### Crystals that contain arsenic: densities of states near the Fermi level

For 11 crystals that contain arsenic we calculated the densities of states near the Fermi level with PBE, using Elk, and collected the results in the table below. All crystal structures were first relaxed with PBEsol, and the calculations were then done on those structures. Unlike the other columns, the mean atomic mass does not come from the calculations but from the formula of each crystal.

| crystal | structure | mean atomic mass (u) | DOS within 0.2 eV of the Fermi level (states/eV per atom) |
|---|---|---|---|
| AlPt2Ir2As | P4mm | 146.08 | 0.648 |
| TaAs | wurtzite | 127.94 | 1.095 |
| AlPd2Ir2As | P4mm | 116.53 | 0.539 |
| WAs2 | I4/mmm | 111.23 | 0.663 |
| AsTe | rock salt | 101.26 | 0.519 |
| BaAs2 | P6/mmm | 95.72 | 0.480 |
| Zr2Hf2AsC3 | R-3m | 81.30 | 0.199 |
| GaAs | NiAs type | 72.32 | 0.417 |
| YScAs2 | P4/mmm | 70.93 | 0.118 |
| AlIn2AsN2 | P3m1 | 59.93 | 0.208 |
| AlAs | NiAs type | 50.95 | 0.206 |

As a rule, the density of states near the Fermi level is higher where the mean atomic mass is higher. This is a tendency, not a strict law. Zr2Hf2AsC3 and AlIn2AsN2 go against this tendency. Zr2Hf2AsC3 has the higher mean atomic mass of the two (81.30 u against 59.93 u), yet its density of states near the Fermi level (0.199 states/eV per atom) is lower than that of AlIn2AsN2 (0.208 states/eV per atom). TaAs has the highest density of states near the Fermi level in the table, at 1.095 states/eV per atom. The lowest density of states near the Fermi level belongs to YScAs2, at 0.118 states/eV per atom.